## Calculated distance to the site's neighbours and maximum gap near the Fermi level of tellurium-doped crystals that contain selenium

Calculations with r2SCAN+D3(BJ) in the unnamed plane-wave code gave the distance to the site's neighbours and maximum gap near the Fermi level of 10 tellurium-doped crystals that contain selenium, which are collected in the table below.

\begin{tabular}{lrrrr}
\hline
crystal & crystal structure & defect & mean distance to neighbours (Å) & max. gap near the Fermi level (eV) \\
\hline
HfSe2 & – & Te-doped, sheet, cell of 48 atoms & 2.8900 & 0.9 \\
GaSe & P6\_3/mmc & Te-doped, cell of 32 atoms & 2.6094 & 1.4 \\
MoSe2 & P6\_3/mmc & Te-doped, cell of 24 atoms & 2.6961 & 1.0 \\
InSe & P-6m2 & Te-doped, cell of 32 atoms & 2.8009 & 0.8 \\
HfSn2SeS5 & P3m1 & Te-doped, cell of 36 atoms & 2.8390 & 0.5 \\
Al3Ga5Se4S4 & P3m1 & Te-doped, cell of 48 atoms & 2.6294 & 1.2 \\
Ga8Se5S3 & P3m1 & Te-doped, cell of 48 atoms & 2.6279 & 1.4 \\
WMoSe2S2 & Cm & Te-doped, cell of 36 atoms & 2.6936 & 1.0 \\
HfSnSe2S2 & P3m1 & Te-doped, cell of 24 atoms & 2.8490 & 0.6 \\
Bi2Se3 & R-3m & Te-doped, cell of 35 atoms & 3.1690 & 0.7 \\
\hline
\end{tabular}

The 3 crystals that contain gallium had a mean maximum gap near the Fermi level of 1.3 eV, compared with 0.8 eV for the others. The distance to the site's neighbours and the maximum gap near the Fermi level generally moved in opposite directions: a larger distance to the site's neighbours mostly went with a smaller maximum gap near the Fermi level. One exception was Te-doped HfSe2, whose distance to the site's neighbours of 2.8900 Å was larger than the 2.8390 Å of Te-doped HfSn2SeS5, while its maximum gap near the Fermi level, 0.9 eV, was larger than that of Te-doped HfSn2SeS5, 0.5 eV.